What follows is a table of 8 films that contain silicon. The density of states at the Fermi level, mean nearest-neighbour distance and work function given for each were calculated in the unnamed code with PBEsol.

```
crystal	crystal structure	film	DOS at the Fermi level (states/eV per atom)	mean nearest-neighbour distance (Å)	work function (eV)
NbSiC2(11-20)	–	8 Å, Nb at the surface	0.260	1.901	4.04
MoSi2(110)	I4/mmm	11.3 Å	0.339	2.544	4.24
TiTaSi2(010)	Pmc2_1	5.0 Å	1.048	2.485	4.49
AgSi4(100)	Fmmm	4.9 Å	0.224	2.426	4.64
Ti2Nb3Si5C10(11-20)	–	8 Å, Ti at the surface	0.447	1.897	3.88
Ti2TaVSi4(010)	–	10 Å, V at the surface	0.445	2.450	4.31
Ta2Nb3Si5C10(11-20)	–	8 Å, Ta at the surface	0.242	1.900	4.18
YAl2Si2(11-20)	P-3m1	10.4 Å	0.288	2.568	4.03
```

The highest density of states at the Fermi level in the table belongs to TiTaSi2(010) (1.048 states/eV per atom), the lowest to AgSi4(100) (0.224 states/eV per atom). Between the mean nearest-neighbour distance and the density of states at the Fermi level no clear relation can be seen in this table.